# Worked example with crystals of space group C2/m: formation energy and static permittivity

Here we look at 7 crystals of space group C2/m. For each one, the table gives the formation energy and static permittivity as calculated with LDA using VASP.

| crystal | formation energy (eV/atom) | static relative permittivity |
|---|---|---|
| Sc2Ti2O7 | -3.66 | 15.1 |
| Sc2Si2O7 | -3.57 | 10.1 |
| MgSiO3 | -3.18 | 7.2 |
| Li2HfO3 | -3.17 | 16.3 |
| Cs5KCl6 | -2.14 | 10.0 |
| CsK2Cl3 | -2.09 | 9.2 |
| Sc3Ga2N5 | -1.48 | 102.5 |

Looking down the column, Sc3Ga2N5 has the highest static permittivity in the table (102.5), while MgSiO3 has the lowest (7.2). It is worth checking whether static permittivity and formation energy are related. For these crystals, no clear link can be seen.